**Table of maximum shift of a host atom, outward shift of the neighbours and defect formation energy for titanium vacancies in crystals that contain oxygen**

The table below lists the maximum shift of a host atom, outward shift of the neighbours and defect formation energy of 12 titanium vacancies in crystals that contain oxygen, as calculated with PBE in VASP 6.6.1.

```
crystal    crystal structure                                                                  defect  max. shift of a host atom (Å)  mean outward shift of neighbours (Å)  defect formation energy (eV)
HfTiO4                Pmn2_1                                            Ti vacancy, cell of 23 atoms                            1.3                                  0.40                         15.26
ZrTiO4                Pmc2_1                                            Ti vacancy, cell of 23 atoms                            1.1                                  0.37                         15.50
TiSiO4                 F-43m                                            Ti vacancy, cell of 23 atoms                            0.8                                  0.14                         16.67
HfTi3O8                P-4m2                              Ti vacancy (site 2 of 2), cell of 47 atoms                            0.5                                  0.23                         15.09
Li4TiO4                 Cmcm                                            Ti vacancy, cell of 35 atoms                            0.4                                  0.34                         15.30
BaTiO3                   R3m  Ti vacancy, +1.2% biaxial strain in the (0001) plane, cell of 34 atoms                            0.4                                  0.35                         13.52
Ti2MnNiO6                 R3                              Ti vacancy (3-fold site), cell of 39 atoms                            0.3                                  0.26                          6.19
LiTi2O4               spinel                                            Ti vacancy, cell of 27 atoms                            0.3                                  0.19                          3.08
TiVO4                   Cmmm                                            Ti vacancy, cell of 23 atoms                            0.3                                  0.19                          7.71
Sr3Ti2O7              I4/mmm                                            Ti vacancy, cell of 23 atoms                            0.2                                  0.10                         14.56
TiIrO4                  Cmmm                                            Ti vacancy, cell of 23 atoms                            0.2                                  0.16                          9.22
SrTiO3      cubic perovskite                                            Ti vacancy, cell of 39 atoms                            0.1                                  0.09                         14.45
```

Of the crystals listed, the Ti vacancy in HfTiO4 has the largest outward shift of the neighbours, 0.40 Å, and the Ti vacancy in SrTiO3 the smallest, 0.09 Å. In general, a larger maximum shift of a host atom goes together with a larger outward shift of the neighbours. An exception is the Ti vacancy in TiSiO4. Its maximum shift of a host atom of 0.8 Å exceeds the 0.3 Å of the Ti vacancy in Ti2MnNiO6, but its outward shift of the neighbours, 0.14 Å, is smaller than that of the Ti vacancy in Ti2MnNiO6, 0.26 Å. Only neutral defects are treated, and the exchange of atoms is taken with respect to the pure elements.